For 10 crystals that contain silver, the mean nearest-neighbour distance, formation energy and density were calculated with r2SCAN in VASP, and the results are collected in the table. The mean atomic mass in the table is not a result of the calculations but follows directly from the chemical formula. Whether every one of these crystals can actually be made is not something these calculations reveal. Some are known only on paper.

```
crystal         structure  mean atomic mass (u)  mean nearest-neighbour distance (Å)  formation energy (eV/atom)  density (g/cm³)
CsAg2I2Br            Cmcm                   114                                 2.99                      -0.985             4.74
Ag3Au3Sn2          Pmn2_1                   144                                 2.89                       0.008            12.50
AgBr          zinc blende                    94                                 2.70                      -0.511             5.13
AgPd2Sn            P4/mmm                   110                                 2.81                      -0.310            10.77
MgAg2SnTe4           Ama2                   109                                 2.77                      -0.384             5.37
CoAg2SiTe4            I-4                   102                                 2.61                      -0.107             5.79
LiAg2Sn          P4_2/mmc                    85                                 2.79                      -0.099             7.75
Zn2Ag4Si2S7O           P1                    54                                 2.16                      -0.730             4.43
La3Zn2Ag            P-3m1                   109                                 3.23                      -0.309             6.72
In3AgAs2Te2         P-4m2                   107                                 2.70                      -0.373             5.71
```

There is a tendency for a higher mean atomic mass to go with a larger mean nearest-neighbour distance. One counterexample is In3AgAs2Te2, whose mean atomic mass of 107 u is higher than that of LiAg2Sn (85 u), although its mean nearest-neighbour distance, 2.70 Å, is smaller than the 2.79 Å of LiAg2Sn. Among these crystals, the mean nearest-neighbour distance is largest for La3Zn2Ag and smallest for Zn2Ag4Si2S7O, at 3.23 Å and 2.16 Å respectively.